This table holds calculated volume per atom and density for 15 crystals of the CsCl type. The method was PBEsol, and the program was VASP. The mean atomic mass is not a calculated result but follows from the formula.

\begin{tabular}{lrrr}
\hline
crystal & volume per atom (Å³) & mean atomic mass (u) & density (g/cm³) \\
\hline
BN & 6.0 & 12.4 & 3.43 \\
AlN & 8.7 & 20.5 & 3.91 \\
GaN & 9.8 & 41.9 & 7.06 \\
TiB & 10.5 & 29.3 & 4.63 \\
IrO & 10.7 & 104.1 & 16.20 \\
MnZn & 12.7 & 60.2 & 7.89 \\
LiW & 12.8 & 95.4 & 12.36 \\
VRu & 13.1 & 76.0 & 9.63 \\
InH & 14.8 & 57.9 & 6.49 \\
LiAg & 15.0 & 57.4 & 6.36 \\
BiN & 15.5 & 111.5 & 11.98 \\
ZrOs & 17.1 & 140.7 & 13.65 \\
YZn & 21.8 & 77.1 & 5.87 \\
SnTe & 27.1 & 123.2 & 7.54 \\
BaZn & 32.3 & 101.4 & 5.21 \\
\hline
\end{tabular}

At the ends of the density range stand BN, with 3.43 g/cm³, and IrO, with 16.20 g/cm³. Where the density is higher, the mean atomic mass is mostly higher too. An exception is GaN. Its density, 7.06 g/cm³, is higher than that of BaZn, 5.21 g/cm³, but its mean atomic mass, 41.9 u, is lower than the 101.4 u of BaZn. More room per atom explains why BaZn is less dense than GaN even with heavier atoms. Its volume per atom is 32.3 Å³, against 9.8 Å³ for GaN. The density rises at every step of BN 3.43 g/cm³, AlN 3.91 g/cm³, GaN 7.06 g/cm³, where a single element is replaced by the next one down its group.